**Results on maximum shift of a host atom, outward shift of the neighbours and defect formation energy for silicon vacancies in crystals that contain silicon**

This report covers 14 silicon vacancies in crystals that contain silicon. Their maximum shift of a host atom, outward shift of the neighbours and defect formation energy were obtained from SevenNet-l3i5 calculations carried out in SevenNet and are given in the following table.

| crystal | crystal structure | defect | max. shift of a host atom (Å) | mean outward shift of neighbours (Å) | defect formation energy (eV) |
|---|---|---|---|---|---|
| Si4Ge2SnC3 | Cm | Si vacancy (site 2 of 4), cell of 29 atoms | 2.8 | -0.03 | -0.249 |
| SiGe3 | R-3m | Si vacancy, cell of 31 atoms | 2.0 | -0.54 | 1.388 |
| Si4Sn | Cm | Si vacancy (site 7 of 8), cell of 29 atoms | 2.0 | -0.48 | 1.268 |
| MgZnSiO4 | I2_12_12_1 | Si vacancy, cell of 27 atoms | 0.6 | 0.22 | 14.220 |
| Li2Si | R-3m | Si vacancy, cell of 23 atoms | 0.5 | -0.28 | 0.839 |
| Si4SnC5 | R3m | Si vacancy (site 2 of 4), cell of 29 atoms | 0.4 | 0.35 | 6.481 |
| Si2GeO6 | C2 | Si vacancy, cell of 35 atoms | 0.3 | -0.05 | 15.219 |
| TiSi5C6 | P3m1 | Si vacancy (site 1 of 5), cell of 47 atoms | 0.3 | 0.27 | 6.383 |
| Si11Ge | P-4m2 | Si vacancy (site 3 of 6), cell of 47 atoms | 0.3 | -0.25 | 2.374 |
| Si | diamond | Si vacancy, cell of 31 atoms | 0.3 | -0.25 | 2.214 |
| HfCo2Si2 | I4/mmm | Si vacancy, cell of 24 atoms | 0.2 | -0.16 | 2.749 |
| Si3GeSn2N8 | Pm | Si vacancy (site 2 of 3), cell of 27 atoms | 0.2 | 0.14 | 10.655 |
| ZrHfSi2O8 | I-4 | Si vacancy (site 1 of 2), cell of 23 atoms | 0.2 | 0.15 | 13.727 |
| HgPt10Si2Pb | Pmmm | Si vacancy, cell of 27 atoms | 0.1 | -0.05 | 3.750 |

At the upper end of the range, the Si vacancy in Si4SnC5 reaches an outward shift of the neighbours of 0.35 Å. At the lower end stands the Si vacancy in SiGe3, with -0.54 Å. Crystals with a larger outward shift of the neighbours tend to have a higher defect formation energy as well, although the relation is not strict. The comparison of the Si vacancy in TiSi5C6 with the Si vacancy in Si2GeO6 runs against this tendency. Although the outward shift of the neighbours of the Si vacancy in TiSi5C6 is larger, at 0.27 Å compared with -0.05 Å, its defect formation energy of 6.383 eV is lower than the 15.219 eV of the Si vacancy in Si2GeO6. Averaged over the 3 crystals that contain carbon, the outward shift of the neighbours is 0.20 Å. For the remaining crystals the mean is -0.14 Å. Each defect is taken to be neutral, and its energy refers to exchange of atoms with the pure elements.